The table lists the net spin moment per atom, density of states near the Fermi level and degree of spin polarisation near the Fermi level of 6 crystals that contain oxygen, as calculated with vdW-DF-cx in VASP 6.6.1. The crystal structures had been relaxed with PBEsol before these calculations. The mean atomic mass is not a calculated result but follows from the formula.

\begin{tabular}{lrrrr}
\hline
crystal & net moment per atom (μB) & DOS within 0.2 eV of the Fermi level (states/eV per atom) & degree of spin polarisation (\%) & mean atomic mass (u) \\
\hline
BaSrRu2O6 (Fm-3m) & 0.29 & 0.587 & 6.2 & 52 \\
SrCaRu2O6 (Fm-3m) & 0.32 & 0.529 & 8.5 & 43 \\
SrRu2PbO6 (Fm-3m) & 0.33 & 0.530 & 13.1 & 59 \\
VO2 (rutile) & 0.33 & 0.506 & 82.5 & 28 \\
CrPbO4 (Cmmm) & 0.33 & 0.408 & 97.6 & 54 \\
HfVO4 (R-3m) & 0.17 & 0.495 & 100.0 & 49 \\
\hline
\end{tabular}

No clear relation between mean atomic mass and net spin moment per atom is seen in this table.